Crystals of space group P-4m2 compared by Young's modulus, elastic constant C11, elastic constant C33 and Poisson's ratio

The table covers 10 crystals of space group P-4m2. For each one it lists the Young's modulus, elastic constant C11, elastic constant C33 and Poisson's ratio, as calculated in MACE with MACE-MPA-0.

| crystal | Young's modulus (GPa) | C11 (GPa) | C33 (GPa) | Poisson's ratio |
|---|---|---|---|---|
| Mg2PbP2 | 36 | 80.9 | 132.5 | 0.40 |
| Mg2ZnCdO4 | 95 | 169.8 | 128.2 | 0.35 |
| GeSn2C | 72 | 113.7 | 112.1 | 0.35 |
| In2SbAs | 49 | 75.8 | 58.4 | 0.32 |
| Zr2InBiTe2 | 99 | 111.4 | 161.4 | 0.30 |
| Cr3Fe3Ni2N2 | 277 | 407.7 | 417.9 | 0.29 |
| AlBP2 | 107 | 127.6 | 165.5 | 0.28 |
| Ga2SbAs | 70 | 92.5 | 76.6 | 0.27 |
| ZnBeS2 | 111 | 145.8 | 121.8 | 0.27 |
| Mn2Co3Ni3 | 252 | 258.4 | 271.3 | 0.26 |

A higher elastic constant C11 usually goes with a higher Young's modulus in this table. This is a tendency, and it has exceptions. A counterexample is Mg2ZnCdO4, which has a higher elastic constant C11 than AlBP2 (169.8 GPa against 127.6 GPa) and still a Young's modulus that is lower (95 GPa against 107 GPa). If we sort the table by Young's modulus, Cr3Fe3Ni2N2 comes out on top with 277 GPa and Mg2PbP2 at the bottom with 36 GPa.

A word of caution: whether all of these crystals can be made is not something these calculations reveal. Some exist only on paper.